Substitution energy and density of states near the Fermi level for a set of point defects in crystals that contain thorium

This table gathers calculated values of substitution energy and density of states near the Fermi level for 8 point defects in crystals that contain thorium. The calculations used PBEsol and were run in the unnamed code.

| crystal | crystal structure | defect | substitution energy (eV) | DOS within 0.4 eV of the Fermi level (states/eV per atom) |
|---|---|---|---|---|
| ThCr2Si2 | I4/mmm | Hf-doped, cell of 25 atoms | 0.8 | 0.810 |
| ThCoSn | P-62m | In-doped, cell of 27 atoms | 0.5 | 0.524 |
| Th3In5 | Cmcm | Hg-doped, cell of 32 atoms | 0.0 | 0.565 |
| ThRhSi3 | I4mm | Al-doped, cell of 25 atoms | 0.0 | 0.384 |
| ThSc3As4 | Pm-3m | Sr-doped, cell of 32 atoms | 0.9 | 0.218 |
| Th3Tl5 | Cmcm | Au-doped, cell of 32 atoms | -0.7 | 0.632 |
| Th5Bi3 | P6_3/mcm | La-doped, cell of 32 atoms | -0.5 | 1.221 |
| ThB2C | R-3m | P-doped, cell of 24 atoms | 0.9 | 0.328 |

Crystals with a higher substitution energy tend to have a lower density of states near the Fermi level. For Hf-doped ThCr2Si2 and Al-doped ThRhSi3 the pattern is reversed: Hf-doped ThCr2Si2 leads in substitution energy (0.8 eV against 0.0 eV), yet its density of states near the Fermi level is higher (0.810 states/eV per atom against 0.384 states/eV per atom). Energies are given for neutral defects, where atoms are exchanged with the pure elements.